# Films with (110) faces that contain tellurium and their calculated band gap and surface energy

The table below lists the band gap and surface energy of 7 films with (110) faces that contain tellurium, all calculated with PBE in GPAW 26.7.0.

```
crystal         crystal structure    film  band gap (eV)  surface energy (J/m²)
Sb4Te3Se3(110)               C2/m  10.5 Å          0.000                   0.23
SnTe(110)               rock salt  11.3 Å          0.000                   0.31
ZnTe(110)             zinc blende  10.9 Å          1.632                   0.25
HfGeTe4(110)               Cmc2_1   3.8 Å          1.261                   0.30
AgInTe2(110)                I-42d   9.3 Å          0.982                   0.23
HfWTe8(110)                  P422   9.3 Å          0.000                   0.13
CdTe(110)               rock salt   8.6 Å          0.000                   0.25
```

The highest surface energy in the table belongs to SnTe(110) (0.31 J/m²), the lowest to HfWTe8(110) (0.13 J/m²). Between the surface energy and the band gap there is no clear relation in this table.